Calculation record: minimum direct gap and density of crystals that contain gold

Listed below are 10 crystals that contain gold with their minimum direct gap and density, calculated in VASP 6.6.1 at the PBE level.

| crystal | structure | minimum direct gap (eV) | density (g/cm³) |
|---|---|---|---|
| Rb2YAuCl6 | Fm-3m | 2.49 | 3.575 |
| CsAu3Se2 | P-3m1 | 2.43 | 7.048 |
| Cs2CdAu4S4 | Ibam | 2.15 | 6.704 |
| RbAu | CsCl type | 1.85 | 6.348 |
| AlGaAu2O4 | P-3m1 | 1.81 | 9.598 |
| RbAu2Br3 | Cmcm | 1.47 | 5.781 |
| K2Au2GeSe4 | Fddd | 1.31 | 5.335 |
| VAu3Se3S | R3m | 0.72 | 6.934 |
| AlAuMo2O8 | P2 | 0.57 | 6.554 |
| Na5Au3O4 | I4/mmm | 0.26 | 6.504 |

The density is highest for AlGaAu2O4, at 9.598 g/cm³, and lowest for Rb2YAuCl6, at 3.575 g/cm³. Within this table, knowing the density of a crystal does not indicate its minimum direct gap. The mean density is 5.235 g/cm³ among the 3 crystals that contain rubidium and 6.954 g/cm³ among the others. Volumes from PBE tend to be slightly above measured values. The densities are correspondingly slightly too low.